## Point defects in crystals that contain tantalum: substitution energy and maximum gap near the Fermi level

Calculated substitution energy and maximum gap near the Fermi level are given for 9 point defects in crystals that contain tantalum. The calculations used r2SCAN and were run in VASP.

<table>
<tr><th>crystal</th><th>crystal structure</th><th>defect</th><th>substitution energy (eV)</th><th>max. gap near the Fermi level (eV)</th></tr>
<tr><td>LiTaO3</td><td>R3c</td><td>B-doped, cell of 40 atoms</td><td>4.561</td><td>4.040</td></tr>
<tr><td>MgTa2O6</td><td>P4_2/mnm</td><td>Ag-doped, cell of 36 atoms</td><td>7.021</td><td>1.912</td></tr>
<tr><td>Ta2VO6</td><td>P4_2/mnm</td><td>Bi-doped, cell of 36 atoms</td><td>5.367</td><td>0.461</td></tr>
<tr><td>ScTaSi2O8</td><td>I-4m2</td><td>Sb-doped, cell of 36 atoms</td><td>8.381</td><td>2.883</td></tr>
<tr><td>Ta2O5</td><td>Cmmm</td><td>Ir-doped, cell of 28 atoms</td><td>9.257</td><td>1.120</td></tr>
<tr><td>Ta3N5</td><td>Cmcm</td><td>Sn-doped, cell of 48 atoms</td><td>5.999</td><td>1.770</td></tr>
<tr><td>TaAlO4</td><td>Cmmm</td><td>Zn-doped, cell of 24 atoms</td><td>6.053</td><td>2.594</td></tr>
<tr><td>Cs3TaO8</td><td>I-42m</td><td>F-doped, cell of 24 atoms</td><td>-2.736</td><td>2.020</td></tr>
<tr><td>YTaO4</td><td>P2/c</td><td>Mo-doped, cell of 24 atoms</td><td>3.813</td><td>2.304</td></tr>
</table>

Sorting the crystals by substitution energy gives no systematic ordering of the maximum gap near the Fermi level. All defects are treated as neutral, with energies for atoms exchanged with the pure elements.